Data set: bismuth-doped crystals and their distance to the site's neighbours, change in volume per atom and substitution energy

Each row of the table is one of 13 bismuth-doped crystals. The columns give distance to the site's neighbours, change in volume per atom and substitution energy, calculated with SevenNet-l3i5 and the program SevenNet.

<table>
<tr><th>crystal</th><th>crystal structure</th><th>defect</th><th>mean distance to neighbours (Å)</th><th>change in volume (%)</th><th>substitution energy (eV)</th></tr>
<tr><td>Sb</td><td>R-3m</td><td>Bi-doped, cell of 32 atoms</td><td>3.2404</td><td>0.509</td><td>−0.010</td></tr>
<tr><td>CdPbTe2</td><td>R-3m</td><td>Bi-doped, cell of 28 atoms</td><td>3.1935</td><td>−0.179</td><td>0.418</td></tr>
<tr><td>CaSe</td><td>rock salt</td><td>Bi-doped, cell of 32 atoms</td><td>2.9986</td><td>0.137</td><td>3.737</td></tr>
<tr><td>SiGe4Sn</td><td>P3m1</td><td>Bi-doped, cell of 24 atoms</td><td>2.8499</td><td>3.139</td><td>1.001</td></tr>
<tr><td>ZnCu2SiSe4</td><td>I-4</td><td>Bi-doped, cell of 32 atoms</td><td>2.7493</td><td>3.617</td><td>0.951</td></tr>
<tr><td>Zn3CdSeS3</td><td>R3m</td><td>Bi-doped, cell of 32 atoms</td><td>2.7476</td><td>1.655</td><td>1.433</td></tr>
<tr><td>Si7Ge3</td><td>Cm</td><td>Bi-doped, cell of 30 atoms</td><td>2.6685</td><td>2.433</td><td>1.478</td></tr>
<tr><td>SrO</td><td>rock salt</td><td>Bi-doped, cell of 32 atoms</td><td>2.6287</td><td>0.448</td><td>4.228</td></tr>
<tr><td>HfTi4N4</td><td>I4/m</td><td>Bi-doped, cell of 36 atoms</td><td>2.4986</td><td>3.085</td><td>6.460</td></tr>
<tr><td>HfTi2NbN4</td><td>P3m1</td><td>Bi-doped, cell of 32 atoms</td><td>2.4092</td><td>4.328</td><td>7.537</td></tr>
<tr><td>TiMoN2</td><td>P-6</td><td>Bi-doped, cell of 36 atoms</td><td>2.3964</td><td>4.389</td><td>4.304</td></tr>
<tr><td>SiC</td><td>zinc blende</td><td>Bi-doped, cell of 54 atoms</td><td>2.1919</td><td>2.648</td><td>5.338</td></tr>
<tr><td>SiO2</td><td>P4_2/mnm</td><td>Bi-doped, cell of 24 atoms</td><td>2.1071</td><td>10.318</td><td>8.591</td></tr>
</table>

For Bi-doped SiO2 the substitution energy is 8.591 eV, the highest value in the table. For Bi-doped Sb it is −0.010 eV, the lowest value. The substitution energy and the distance to the site's neighbours are roughly opposed here. A higher substitution energy generally comes with a smaller distance to the site's neighbours. An exception to the trend: Bi-doped CaSe has a higher substitution energy than Bi-doped ZnCu2SiSe4 (3.737 eV against 0.951 eV), but a larger distance to the site's neighbours (2.9986 Å against 2.7493 Å). Split the table into two groups. The 3 crystals that contain nitrogen have a mean substitution energy of 6.100 eV. The others have a mean of 2.716 eV. Every defect in this exercise is neutral. The defect energies are taken relative to the pure elements.